Calculated minimum optical phonon frequency, maximum zone-centre phonon frequency without LO shift and mean nearest-neighbour distance of crystals of space group Fm-3m

The table lists the minimum optical phonon frequency, maximum zone-centre phonon frequency without LO shift and mean nearest-neighbour distance of 13 crystals of space group Fm-3m, which we calculate with MACE-MPA-0 in MACE 0.3.16.

| crystal | min. optical phonon at Γ (cm⁻¹) | max. phonon at Γ, no LO shift (cm⁻¹) | mean nearest-neighbour distance (Å) |
|---|---|---|---|
| Lu2ZrCoO6 | -343.3 | 846.96 | 2.0736 |
| La2ScAlO6 | -218.6 | 768.23 | 2.0796 |
| Sr2MgOsO6 | -102.5 | 774.19 | 2.1258 |
| ScZn2SbO6 | -327.0 | 877.36 | 2.1342 |
| BaTi2SnO6 | -194.3 | 745.32 | 2.1601 |
| SrRu2PbO6 | -187.7 | 644.50 | 2.1648 |
| Ba2ZnMoO6 | 94.7 | 735.22 | 2.1685 |
| BaSrRu2O6 | -129.0 | 609.42 | 2.1783 |
| Ba2ScRuO6 | 111.1 | 717.75 | 2.1893 |
| CsLiTa2O6 | -221.8 | 838.00 | 2.1974 |
| Mg2Sc6O | 73.8 | 331.47 | 2.4604 |
| La2ScFeSe6 | -108.3 | 288.41 | 2.5946 |
| Nb3Mo | 174.6 | 229.53 | 2.8342 |

We see maximum zone-centre phonon frequency without LO shift and mean nearest-neighbour distance move in opposite directions in most rows: a crystal with a higher maximum zone-centre phonon frequency without LO shift usually has a smaller mean nearest-neighbour distance. The tendency does not hold for CsLiTa2O6 and SrRu2PbO6. Although CsLiTa2O6 has the higher maximum zone-centre phonon frequency without LO shift of the two, 838.00 cm⁻¹ against 644.50 cm⁻¹, its mean nearest-neighbour distance of 2.1974 Å is larger than the 2.1648 Å of SrRu2PbO6. The mean nearest-neighbour distance is largest for Nb3Mo, at 2.8342 Å, and smallest for Lu2ZrCoO6, at 2.0736 Å. We list imaginary phonon frequencies as negative numbers in the table. Where one appears, the structure is not stable in this form.